### Calculated Debye temperature, bulk modulus, band gap and longitudinal speed of sound for crystals of space group R-3m

All 10 crystals of space group R-3m in the table were run through VASP with PBEsol to obtain their Debye temperature, bulk modulus, band gap and longitudinal speed of sound.

```
crystal	elastic Debye temperature (K)	bulk modulus (GPa)	band gap (eV)	longitudinal speed of sound (km/s)
Lu2ZrB6	720.6	208.1	0.000	7.4
SrHfN2	513.9	170.3	0.170	6.2
MgGeO2	543.5	137.9	0.911	6.8
BaMgS2	300.1	57.5	1.734	4.9
SrMgS2	389.3	63.8	2.407	5.8
CaMgS2	492.9	69.5	2.550	6.9
Y4Hf3TiO14	542.6	186.4	2.929	6.8
NaInF4	343.6	63.8	4.107	4.6
LaOF	393.3	120.1	4.242	5.6
BaTiF6	331.2	57.7	4.458	4.6
```

On the whole, Debye temperature and bulk modulus rise together. Where the Debye temperature is higher, the bulk modulus is mostly higher too. Compared with SrHfN2, MgGeO2 has a higher Debye temperature, 543.5 K against 513.9 K, and nevertheless a lower bulk modulus, 137.9 GPa against 170.3 GPa. The series CaMgS2 69.5 GPa, SrMgS2 63.8 GPa, BaMgS2 57.5 GPa changes one element down a group, and the bulk modulus decreases at each step.